# Density of states near the Fermi level and mean nearest-neighbour distance of films with (110) faces

The table below lists density of states near the Fermi level and mean nearest-neighbour distance for 8 films with (110) faces, calculated with PBE in the unnamed code.

| crystal | crystal structure | film | DOS within 0.2 eV of the Fermi level (states/eV per atom) | mean nearest-neighbour distance (Å) |
|---|---|---|---|---|
| HfTi3(110) | P4/mmm | 6.4 Å | 2.16 | 2.81 |
| Hf2CuPt(110) | – | 9 Å, Cu at the surface | 0.95 | 2.74 |
| IrO2(110) | rutile | 12.8 Å | 0.64 | 1.97 |
| TiNiGe2(110) | Pmn2_1 | 9.8 Å | 0.66 | 2.45 |
| FeCo(110) | CsCl type | 10.0 Å | 0.64 | 2.42 |
| CoNiSi2(110) | – | 9 Å, Co at the surface | 0.57 | 2.31 |
| AlRu(110) | – | 11 Å, Al at the surface | 1.00 | 2.59 |
| HfTiSi2Ge2(110) | F222 | 4.4 Å | 0.58 | 2.49 |

Density of states near the Fermi level generally follows mean nearest-neighbour distance: crystals whose mean nearest-neighbour distance is larger mostly have a higher density of states near the Fermi level. Compare HfTiSi2Ge2(110) and IrO2(110): HfTiSi2Ge2(110) has the larger mean nearest-neighbour distance (2.49 Å, 1.97 Å), yet its density of states near the Fermi level of 0.58 states/eV per atom is lower than that of IrO2(110), 0.64 states/eV per atom. Mean density of states near the Fermi level is 1.23 states/eV per atom for the 3 crystals that contain hafnium and 0.70 states/eV per atom for the rest. Of all entries, HfTi3(110) shows the highest density of states near the Fermi level and CoNiSi2(110) the lowest: 2.16 states/eV per atom against 0.57 states/eV per atom.